### Density, lattice parameter a and formation energy for a set of crystals of space group Pmm2 that contain sulfur

We report the density, lattice parameter a and formation energy of 11 crystals of space group Pmm2 that contain sulfur, calculated at the PBEsol level with VASP. Mean atomic masses are taken from the chemical formulas rather than from the calculations.

<table>
<tr><th>crystal</th><th>density (g/cm³)</th><th>a (Å)</th><th>formation energy (eV/atom)</th><th>mean atomic mass (u)</th></tr>
<tr><td>CaZnSO</td><td>3.773</td><td>3.6229</td><td>−1.5641</td><td>38</td></tr>
<tr><td>SrZr2PbS6</td><td>4.459</td><td>4.9201</td><td>−1.3800</td><td>67</td></tr>
<tr><td>CaZr2PbS6</td><td>4.138</td><td>4.8889</td><td>−1.3193</td><td>62</td></tr>
<tr><td>MgZr2PbS6</td><td>3.717</td><td>4.3213</td><td>−1.1398</td><td>61</td></tr>
<tr><td>Mg4Te2SeS</td><td>3.374</td><td>4.3361</td><td>−1.0348</td><td>58</td></tr>
<tr><td>ScCuTeS</td><td>5.389</td><td>3.9343</td><td>−0.9684</td><td>67</td></tr>
<tr><td>PdPtS2</td><td>8.272</td><td>3.4745</td><td>−0.4326</td><td>91</td></tr>
<tr><td>ZnSnS2</td><td>5.005</td><td>3.8737</td><td>−0.4064</td><td>62</td></tr>
<tr><td>WMoSn2S8</td><td>5.499</td><td>3.3629</td><td>−0.3700</td><td>64</td></tr>
<tr><td>LiBTeS</td><td>3.952</td><td>3.1212</td><td>−0.3350</td><td>44</td></tr>
<tr><td>CdGeCS</td><td>5.401</td><td>3.3519</td><td>0.2923</td><td>57</td></tr>
</table>

As a general tendency, the formation energy is lower in crystals whose lattice parameter a is larger. Mg4Te2SeS and CaZnSO go against this trend: Mg4Te2SeS has the larger lattice parameter a of the two (4.3361 Å against 3.6229 Å), yet its formation energy is higher (−1.0348 eV/atom against −1.5641 eV/atom). For the 3 crystals that contain zirconium, the lattice parameter a averages 4.7101 Å. The other crystals average 3.6347 Å. In this set, the lattice parameter a spans 3.1212 Å (LiBTeS) to 4.9201 Å (SrZr2PbS6).